### Data set on single layers: ionisation energy, band gap and electron affinity

The table below lists the ionisation energy, band gap and electron affinity of 10 single layers, as calculated with PBE+D3 in CP2K. All structures were relaxed beforehand with PBEsol, and these geometries were kept for the present calculations.

| crystal | ionisation energy (eV) | band gap (eV) | electron affinity (eV) |
|---|---|---|---|
| MgCuCl4 | 6.888 | 0.9 | 6.0 |
| MgCdCl4 | 8.141 | 4.4 | 3.7 |
| Bi2Se3 | 6.035 | 0.9 | 5.2 |
| MgHgCl4 | 7.719 | 2.9 | 4.8 |
| GaSe | 5.903 | 2.1 | 3.8 |
| GaS | 6.374 | 2.6 | 3.8 |
| MgZnCl4 | 8.018 | 5.0 | 3.1 |
| Sb2Se3 | 5.531 | 0.6 | 5.0 |
| CaMgCl4 | 8.534 | 5.7 | 2.8 |
| In2Se3 | 6.248 | 0.5 | 5.8 |

The electron affinities roughly run against the band gaps, with the smaller electron affinities found mostly among the crystals of larger band gap. Compare MgCuCl4 and Sb2Se3: the band gap is larger for MgCuCl4 (0.9 eV against 0.6 eV), whereas the electron affinity of MgCuCl4 is larger (6.0 eV against 5.0 eV). This does not follow the tendency. The smallest electron affinity was calculated for CaMgCl4, 2.8 eV, whereas MgCuCl4 reaches the largest electron affinity in the set, 6.0 eV.